For 9 crystals that contain aluminium, the elastic constant C44, elastic constant C11 and bulk modulus were calculated with r2SCAN using VASP 6.6.1 and are given below.

```json
[
  {"crystal": "AlRu2Mo", "structure": "Heusler", "C44 (GPa)": 120.7, "C11 (GPa)": 353.0, "bulk modulus (GPa)": 264},
  {"crystal": "Sc3AlN4", "structure": "P4/mmm", "C44 (GPa)": 190.8, "C11 (GPa)": 449.3, "bulk modulus (GPa)": 217},
  {"crystal": "AlInBi2", "structure": "P-4m2", "C44 (GPa)": 25.8, "C11 (GPa)": 69.2, "bulk modulus (GPa)": 40},
  {"crystal": "Al3BiSbAs", "structure": "P3m1", "C44 (GPa)": 28.8, "C11 (GPa)": 104.7, "bulk modulus (GPa)": 56},
  {"crystal": "MgAlAg2", "structure": "Heusler", "C44 (GPa)": 67.2, "C11 (GPa)": 113.1, "bulk modulus (GPa)": 92},
  {"crystal": "Sc3AlGe", "structure": "Pm-3m", "C44 (GPa)": 26.7, "C11 (GPa)": 178.2, "bulk modulus (GPa)": 64},
  {"crystal": "Sc3AlO", "structure": "Pm-3m", "C44 (GPa)": 72.8, "C11 (GPa)": 193.2, "bulk modulus (GPa)": 109},
  {"crystal": "Al2PN", "structure": "R3m", "C44 (GPa)": 59.6, "C11 (GPa)": 216.5, "bulk modulus (GPa)": 123},
  {"crystal": "Al2InSbAs2", "structure": "P3m1", "C44 (GPa)": 29.0, "C11 (GPa)": 108.7, "bulk modulus (GPa)": 61}
]
```

The highest elastic constant C44 belongs to Sc3AlN4 (190.8 GPa), the lowest to AlInBi2 (25.8 GPa). A higher elastic constant C44 mostly goes with a higher bulk modulus. The trend does not hold for Sc3AlN4 and AlRu2Mo. Although the elastic constant C44 of Sc3AlN4 is higher (190.8 GPa versus 120.7 GPa), its bulk modulus, 217 GPa, is lower than that of AlRu2Mo, 264 GPa.